## Table of density, minimum direct gap and volume per atom for crystals that contain zinc

Here are density, minimum direct gap and volume per atom for 10 crystals that contain zinc. The calculations used PBEsol+U and were carried out in the unnamed code.

| crystal | structure | density (g/cm³) | minimum direct gap (eV) | volume per atom (Å³) |
|---|---|---|---|---|
| ZnCdTe2 | R3m | 5.79 | 0.74 | 31.05 |
| ZnAlInO4 | R3m | 5.73 | 2.30 | 11.23 |
| Zn2TeSe | P3m1 | 5.54 | 0.55 | 25.27 |
| ZnCdSe2 | R3m | 5.52 | 0.66 | 25.23 |
| BaZnSO | Cmcm | 5.50 | 2.46 | 18.94 |
| MgZnO2 | R-3m | 5.30 | 3.16 | 9.54 |
| Mg3Zn2CdTe6 | P31m | 4.73 | 1.33 | 31.64 |
| Mg3Zn2CdO6 | P31m | 4.56 | 1.56 | 12.51 |
| Mg3Zn2CdSe6 | P31m | 4.34 | 1.55 | 25.18 |
| MgZnSe2 | P3m1 | 4.23 | 1.65 | 24.31 |

The minimum direct gaps mostly run against the volumes per atom. A crystal with a larger volume per atom usually has a smaller minimum direct gap. Mg3Zn2CdTe6 and Zn2TeSe are one exception to this. The volume per atom of Mg3Zn2CdTe6 is larger (31.64 Å³ against 25.27 Å³). Its minimum direct gap is larger (1.33 eV against 0.55 eV). For the 4 crystals that contain oxygen, the minimum direct gap averages 2.37 eV. For all others it averages 1.08 eV.

These calculations do not show whether each crystal can be made. Some of them exist only on paper.